### Maximum atomic spin moment, maximum gap near the Fermi level and substitution energy of point defects in crystals that contain manganese

The following table gives calculated values for the maximum atomic spin moment, maximum gap near the Fermi level and substitution energy of 8 point defects in crystals that contain manganese. All values come from r2SCAN calculations performed in VASP.

| crystal | crystal structure | defect | max. spin moment of an atom (μB) | max. gap near the Fermi level (eV) | substitution energy (eV) |
|---|---|---|---|---|---|
| MnCdSe2 | Cm | P-doped, cell of 32 atoms | 4.38 | 1.142 | 2.07 |
| La2MgMnO6 | R-3 | Li-doped, cell of 40 atoms | 2.70 | 2.696 | 3.44 |
| MnH4Cl2O2 | C2/m | Se-doped, cell of 36 atoms | 4.55 | 1.600 | 2.49 |
| MnAl2O4 | spinel | Fe-doped, cell of 56 atoms | 4.44 | 1.923 | 1.72 |
| Sr2MnO4 | I4/mmm | Ga-doped, cell of 28 atoms | 2.74 | 1.232 | 1.97 |
| MnNiF6 | R-3 | Sn-doped, cell of 32 atoms | 2.88 | 1.724 | −0.06 |
| MnCN2 | R-3m | Ge-doped, cell of 32 atoms | 4.47 | 0.726 | 4.94 |
| Ti2MnNiO6 | R3 | Cu-doped, cell of 40 atoms | 4.38 | 1.042 | 1.28 |

The extremes of the substitution energy in this set are Ge-doped MnCN2, at 4.94 eV, and Sn-doped MnNiF6, at −0.06 eV, the former being the highest and the latter the lowest. In these data the maximum atomic spin moment shows no consistent dependence on the substitution energy.